For 11 silver-doped crystals, the change in volume per atom and maximum atomic spin moment were calculated with PBE in GPAW 26.7.0 and are given in the table.

| crystal | crystal structure | defect | change in volume (%) | max. spin moment of an atom (μB) |
|---|---|---|---|---|
| Si3GeO8 | C2/m | Ag-doped, cell of 36 atoms | 4.2 | 0.37 |
| Fe | bcc | Ag-doped, cell of 32 atoms | 2.7 | 2.35 |
| CaPdBr6 | R-3 | Ag-doped, cell of 32 atoms | 1.0 | 0.22 |
| Mg3ZnF8 | Pmmm | Ag-doped, cell of 36 atoms | 2.7 | 0.59 |
| PbF2 | fluorite | Ag-doped, cell of 24 atoms | -3.0 | 0.23 |
| CaCdF4 | Pmmn | Ag-doped, cell of 24 atoms | 0.6 | 0.57 |
| NaFeO2 | C2/m | Ag-doped, cell of 32 atoms | 1.3 | 3.84 |
| SiO2 | C2 | Ag-doped, cell of 24 atoms | -2.1 | 0.15 |
| Mn3Zn2O8 | P6_3mc | Ag-doped, cell of 26 atoms | 3.4 | 2.76 |
| CaF2 | fluorite | Ag-doped, cell of 24 atoms | 0.5 | 0.57 |
| TiSiO4 | I-4 | Ag-doped, cell of 24 atoms | -5.8 | 0.10 |

As a tendency, the maximum atomic spin moment increases with the change in volume per atom. Compared with Ag-doped NaFeO2, Ag-doped Si3GeO8 goes against the tendency. Its change in volume per atom is larger (4.2 % against 1.3 %), but its maximum atomic spin moment is smaller (0.37 μB against 3.84 μB). The 3 crystals that contain silicon have a mean maximum atomic spin moment of 0.21 μB. The others have a mean maximum atomic spin moment of 1.39 μB. Among these crystals, the maximum atomic spin moment is largest for Ag-doped NaFeO2 (3.84 μB) and smallest for Ag-doped TiSiO4 (0.10 μB).